The table lists the defect formation energy, outward shift of the neighbours and maximum shift of a host atom of 7 selenium vacancies, calculated with LDA in CP2K.

```
crystal    crystal structure                                                defect  defect formation energy (eV)  mean outward shift of neighbours (Å)  max. shift of a host atom (Å)
ZrSnSe2S2               P3m1           Se vacancy (next to 3 Zr), cell of 23 atoms                           3.4                                   0.1                            0.1
Ga4TeSeS2                R3m                          Se vacancy, cell of 31 atoms                           2.9                                  -0.2                            0.2
Ti2Se3S                 P3m1            Se vacancy (site 2 of 3), cell of 23 atoms                           2.9                                   0.1                            0.1
ZrTiSe4                 P2/m  Se vacancy (next to 1 Ti and 2 Zr), cell of 23 atoms                           2.4                                   0.3                            0.4
Hg2SeS                 P-4m2                          Se vacancy, cell of 31 atoms                           1.8                                  -0.2                            0.8
Se                    P3_121                          Se vacancy, cell of 26 atoms                           1.2                                  -0.1                            0.2
Ti2SeS3                 P3m1                          Se vacancy, cell of 23 atoms                           1.1                                   0.2                            0.8
```

The highest defect formation energy in the table belongs to the Se vacancy in ZrSnSe2S2, at 3.4 eV, and the lowest to the Se vacancy in Ti2SeS3, at 1.1 eV. As a tendency, the maximum shift of a host atom and the defect formation energy move in opposite directions. An exception appears when the Se vacancy in ZrTiSe4 is compared with the Se vacancy in Se. With a maximum shift of a host atom of 0.4 Å against 0.2 Å, the Se vacancy in ZrTiSe4 has the larger maximum shift of a host atom, while its defect formation energy (2.4 eV) is higher than that of the Se vacancy in Se (1.2 eV).